The shear modulus, bulk modulus and formation energy of the 6 crystals that contain aluminium in the following table are calculated values, obtained with rSCAN as implemented in GPAW 26.7.0.

```
crystal             shear modulus (GPa)  bulk modulus (GPa)  formation energy (eV/atom)
AlSb (zinc blende)                   33                  56                     -0.2948
AlAs (zinc blende)                   45                  76                     -0.6482
Al4AsP3 (I-42m)                      50                  87                     -0.7403
YAlN2 (P4/mmm)                      145                 190                     -1.2092
ScAlN2 (P4/mmm)                     185                 233                     -1.6300
AlN (rock salt)                     241                 280                     -1.4611
```

At one end of the range stands AlN, whose bulk modulus of 280 GPa is the highest in the table, and at the other end AlSb, with 56 GPa. There is no crystal whose rank by shear modulus differs from its rank by bulk modulus.